Calculated ionisation energy, band gap, mean nearest-neighbour distance and electron affinity of films that contain phosphorus

The table lists the calculated ionisation energy, band gap, mean nearest-neighbour distance and electron affinity of 13 films that contain phosphorus, obtained with LDA in SIESTA 5.4.2.

```
crystal              crystal structure                     film  ionisation energy (eV)  band gap (eV)  mean nearest-neighbour distance (Å)  electron affinity (eV)
YPO4(100)                            –   10 Å, O at the surface                   7.381            5.0                                 1.66                    2.39
Y3P3S2O10(100)                       –   10 Å, S at the surface                   5.360            2.6                                 1.72                    2.74
AlP(11-20)                    wurtzite                    3.9 Å                   5.926            2.1                                 2.29                    3.79
Y3P3Se2O10(100)                      –  10 Å, Se at the surface                   4.587            1.7                                 1.74                    2.86
Ca4SbPO(100)                      I4mm                    4.5 Å                   2.304            1.7                                 2.47                    0.64
InP(10-10)                    wurtzite                    7.3 Å                   5.298            1.3                                 2.49                    4.05
Ba2PCl(11-20)                     R-3m                    9.1 Å                   2.697            1.2                                 3.02                    1.47
Al2Ga2In2As3P3(100)                  –    8 Å, P at the surface                   5.264            1.1                                 2.41                    4.19
Ga3As2P(11-20)                    P3m1                    7.9 Å                   5.156            1.0                                 2.38                    4.16
Al4PN3(11-20)                     P3m1                    8.2 Å                   4.565            1.0                                 1.90                    3.58
NaSnP(11-20)                    P6_3mc                    5.8 Å                   4.133            0.9                                 2.61                    3.22
Ga3AsP2(010)                      Imm2                   11.7 Å                   5.202            0.8                                 2.35                    4.37
Na3P(0001)                    P6_3/mmc                   13.2 Å                   2.435            0.6                                 2.83                    1.80
```

Of the crystals listed, YPO4(100) has the highest ionisation energy (7.381 eV) and Ca4SbPO(100) the lowest ionisation energy (2.304 eV). A larger mean nearest-neighbour distance tends to go with a lower ionisation energy.

Although the mean nearest-neighbour distance of InP(10-10) is larger than that of Al4PN3(11-20) (2.49 Å against 1.90 Å), its ionisation energy is higher (5.298 eV against 4.565 eV). The tendency likewise fails for Al2Ga2In2As3P3(100) and Y3P3Se2O10(100), since Al2Ga2In2As3P3(100) combines the larger mean nearest-neighbour distance, 2.41 Å against 1.74 Å, with a higher ionisation energy, 5.264 eV against 4.587 eV. Averaged over the 3 crystals that contain yttrium, the ionisation energy is 5.776 eV, compared with 4.298 eV for the rest. The mean nearest-neighbour distance of Ca4SbPO(100) (2.47 Å) is close to that of InP(10-10) (2.49 Å), while the ionisation energy is 2.304 eV and 5.298 eV respectively.